For 7 crystals of space group P3m1, the band gap and effective hole mass were calculated with PBE using FLEUR MaX-R8.1, and the results are given below. All structures used here had first been relaxed with r2SCAN. The column for mean atomic mass follows from the formula of each crystal and does not depend on the calculations.

| crystal | band gap (eV) | hole mass (mₑ) | mean atomic mass (u) |
|---|---|---|---|
| TiSiC2 | 1.1 | 0.4 | 25.0 |
| GaB2PN2 | 0.8 | 0.4 | 25.1 |
| ZrSiC2 | 0.9 | 0.4 | 35.8 |
| LaScO3 | 3.5 | 2.0 | 46.4 |
| ScInN2 | 1.2 | 0.4 | 46.9 |
| HfSiC2 | 1.2 | 0.9 | 57.6 |
| GaAlAs2 | 1.0 | 0.2 | 61.6 |

The band gap and the effective hole mass tend to rise together: a larger band gap usually goes with a larger effective hole mass. The tendency does not hold for GaAlAs2 and GaB2PN2. Although the band gap of GaAlAs2 is larger (1.0 eV against 0.8 eV), its effective hole mass is smaller (0.2 mₑ against 0.4 mₑ). The series TiSiC2 1.1 eV, ZrSiC2 0.9 eV, HfSiC2 1.2 eV differs in only one element, taken further down the same group each time, but the band gap does not follow a single direction. The band gaps here come from PBE, which usually gives smaller values than measurements.